Below are 11 films that contain phosphorus. For each one the mean nearest-neighbour distance and surface energy were calculated with PET-OMAD-S, using UPET.

| crystal | crystal structure | film | mean nearest-neighbour distance (Å) | surface energy (J/m²) |
|---|---|---|---|---|
| In3Sb2P(11-20) | P3m1 | 4.5 Å | 2.65 | 0.38 |
| In2SbP(11-20) | R3m | 8.9 Å | 2.61 | 0.44 |
| In5Sb2P3(11-20) | R3m | 6.5 Å | 2.62 | 0.53 |
| InP(110) | zinc blende | 16.7 Å | 2.53 | 0.69 |
| AlInP2(11-20) | R3m | 8.0 Å | 2.39 | 0.80 |
| Al4SbAsP2(010) | Cm | 6.1 Å | 2.40 | 0.80 |
| Ga2InP3(010) | Imm2 | 17.7 Å | 2.37 | 0.83 |
| Al3As2P(11-20) | P3m1 | 9.9 Å | 2.39 | 0.85 |
| Al3Ga2AsP4(11-20) | R3m | 7.8 Å | 2.34 | 0.90 |
| B3SbP2(11-20) | P3m1 | 5.1 Å | 1.95 | 1.44 |
| Rh2P(111) | antifluorite | 15.8 Å | 2.36 | 1.93 |

In3Sb2P(11-20) has the largest mean nearest-neighbour distance in the table, 2.65 Å. The smallest mean nearest-neighbour distance belongs to B3SbP2(11-20), with 1.95 Å. Crystals with a higher surface energy mostly have a smaller mean nearest-neighbour distance. Not every pair follows the trend. Take In5Sb2P3(11-20) and In2SbP(11-20), with a surface energy of 0.53 J/m² and 0.44 J/m². The mean nearest-neighbour distance values are 2.62 Å and 2.61 Å. So the mean nearest-neighbour distance of In5Sb2P3(11-20) is larger, against the trend.